Crystals that contain tantalum: maximum zone-centre phonon frequency without LO shift, minimum optical phonon frequency and volume per atom

Below are 13 crystals that contain tantalum, each with its maximum zone-centre phonon frequency without LO shift, minimum optical phonon frequency and volume per atom as calculated with PBE in VASP.

```
crystal           structure  max. phonon at Γ, no LO shift (cm⁻¹)  min. optical phonon at Γ (cm⁻¹)  volume per atom (Å³)
Na2TaSbO6               R-3                                   864                            80.32                  12.0
KNaTaNbO6              Pmmm                                   864                          −174.75                  12.8
Li2TaSbO6              P4/m                                   838                          −183.95                  11.5
LaTi2TaO8             I-4m2                                   838                            99.14                  13.4
TiTaC2               P4/mmm                                   619                           232.15                  10.7
MgTaO3     cubic perovskite                                   616                          −175.93                  12.8
ZrTa2Si6               C222                                   392                            92.35                  15.3
ZrTaSi2                R-3m                                   361                           136.47                  18.3
Ta2ZnSi                Pmmm                                   320                           −45.68                  15.9
TaPbSe2               P-6m2                                   269                            20.50                  25.0
Ta2W2Mo                I4mm                                   242                            94.13                  16.8
TaAs                WC type                                   241                           237.12                  17.6
TaAgIr2             Heusler                                   189                           128.34                  16.0
```

The volume per atom ranges from 10.7 Å³ for TiTaC2 up to 25.0 Å³ for TaPbSe2. Crystals with a larger volume per atom mostly have a lower maximum zone-centre phonon frequency without LO shift. TiTaC2 and KNaTaNbO6 are one counterexample. The volume per atom of KNaTaNbO6 (12.8 Å³) is larger than that of TiTaC2 (10.7 Å³), but the maximum zone-centre phonon frequency without LO shift of KNaTaNbO6 (864 cm⁻¹) is higher than that of TiTaC2 (619 cm⁻¹). In the table, imaginary phonon frequencies are listed as negative numbers. So any row with a negative value describes a structure that is not stable in this form.